Calculated bulk modulus, Young's modulus and maximum zone-centre phonon frequency without LO shift of crystals of space group P4/mmm

The table lists 12 crystals of space group P4/mmm with their bulk modulus, Young's modulus and maximum zone-centre phonon frequency without LO shift. All values were calculated with PET-OMat-S in UPET 0.3.1.

```
crystal    bulk modulus (GPa)  Young's modulus (GPa)  max. phonon at Γ, no LO shift (cm⁻¹)
PdIrSi2                 178.4                  38.73                                   352
InCuAu2                 103.8                  54.78                                   147
In2Co                    88.5                 110.60                                   218
Al2Cu                    89.0                 121.54                                   346
LaCrSO2                 129.0                 174.19                                   460
NbAlCo2                 185.3                 217.97                                   335
TiGaRu2                 201.7                 233.14                                   254
PtWMo2                  257.3                 253.30                                   212
TaCo7                   190.1                 255.45                                   246
FeSi2                   173.3                 277.07                                   533
Ta2VMoSi8               180.1                 307.73                                   395
TiVC2                   279.8                 472.74                                   672
```

- The highest Young's modulus in the table belongs to TiVC2, at 472.74 GPa. The lowest belongs to PdIrSi2, at 38.73 GPa.
- The Young's modulus mostly rises with the bulk modulus. Crystals with a higher bulk modulus usually show a higher Young's modulus.
- PdIrSi2 and Al2Cu go against this tendency. PdIrSi2 has the higher bulk modulus of the two (178.4 GPa against 89.0 GPa). Yet its Young's modulus is lower (38.73 GPa against 121.54 GPa).
- The comparison of NbAlCo2 with FeSi2 gives another counterexample. For bulk modulus, the values are 185.3 GPa for NbAlCo2 and 173.3 GPa for FeSi2, so the bulk modulus of NbAlCo2 is higher. For Young's modulus, the values are 217.97 GPa for NbAlCo2 and 277.07 GPa for FeSi2, so the Young's modulus of NbAlCo2 is lower.
- PdIrSi2 and Ta2VMoSi8 agree closely in bulk modulus, with 178.4 GPa and 180.1 GPa. They differ clearly in Young's modulus, with 38.73 GPa and 307.73 GPa.